### Calculated Fermi velocities of crystals of space group R-3m that contain copper

The table lists the Fermi velocities of 8 crystals of space group R-3m that contain copper, calculated with PBE in Elk. All calculations use structures relaxed beforehand with PBEsol. The formula alone fixes the mean atomic mass, so this column is not a calculated result.

| crystal | mean atomic mass (u) | mean Fermi velocity (×10⁵ m/s) |
|---|---|---|
| NiCu | 61.12 | 3.895 |
| ZnCu | 64.46 | 11.526 |
| CuSbSe2 | 85.81 | 6.288 |
| CuMo | 79.75 | 5.834 |
| CuRu | 82.31 | 4.024 |
| ZnCuO2 | 40.23 | 2.348 |
| CuSbTe2 | 110.13 | 8.650 |
| TiCu | 55.71 | 3.376 |

- A higher Fermi velocity tends to go with a higher mean atomic mass in this table.
- The tendency does not hold between ZnCu and CuSbSe2: the Fermi velocity is 11.526 ×10⁵ m/s for ZnCu and 6.288 ×10⁵ m/s for CuSbSe2, but the mean atomic mass is 64.46 u for ZnCu and 85.81 u for CuSbSe2, so ZnCu has the lower mean atomic mass.
- Of all entries, ZnCu reaches the highest Fermi velocity (11.526 ×10⁵ m/s), while ZnCuO2 shows the lowest (2.348 ×10⁵ m/s).